Results for germanium-doped crystals that contain oxygen: substitution energy, distance to the site's neighbours and gap between filled and empty levels

For 13 germanium-doped crystals that contain oxygen, the substitution energy, distance to the site's neighbours and gap between filled and empty levels were calculated with r2SCAN using the unnamed plane-wave code, and the table gives the results.

```
crystal	crystal structure	defect	substitution energy (eV)	mean distance to neighbours (Å)	gap between filled and empty levels (eV)
SrSnO3	Imma	Ge-doped, cell of 30 atoms	0.450	1.93	2.3
Ti3PbO7	P2_1/m	Ge-doped, cell of 44 atoms	0.808	2.31	1.8
CdSnO3	Pnma	Ge-doped, cell of 40 atoms	0.593	1.94	1.6
V2O5	Pmmn	Ge-doped, cell of 28 atoms	5.123	1.83	1.5
ZrO2	P2_1/c	Ge-doped, cell of 24 atoms	9.917	2.35	1.1
ZnGa2O4	spinel	Ge-doped, cell of 28 atoms	3.074	2.10	1.0
CsPH2O4	P2_1/m	Ge-doped, cell of 32 atoms	4.766	1.75	0.4
Ca3SnO	Pm-3m	Ge-doped, cell of 40 atoms	0.377	3.37	0.2
NaNO3	R-3c	Ge-doped, cell of 30 atoms	-0.278	1.69	0.1
Sr2NbAlO6	Fm-3m	Ge-doped, cell of 40 atoms	5.679	1.89	0.0
YGaO3	Pnma	Ge-doped, cell of 40 atoms	3.269	2.02	0.0
In2O3	R-3c	Ge-doped, cell of 40 atoms	1.332	1.97	0.0
InGaZnO4	R3m	Ge-doped, cell of 28 atoms	2.130	1.87	0.0
```

Ge-doped ZrO2 has the highest substitution energy, 9.917 eV, while Ge-doped NaNO3 has the lowest, −0.278 eV. No clear link between the gap between filled and empty levels and the substitution energy appears in these data. Of the crystals listed, 3 contain tin. Their mean substitution energy is 0.473 eV, while that of the others is 3.582 eV. All defects are neutral, with energies given for atoms exchanged with the pure elements.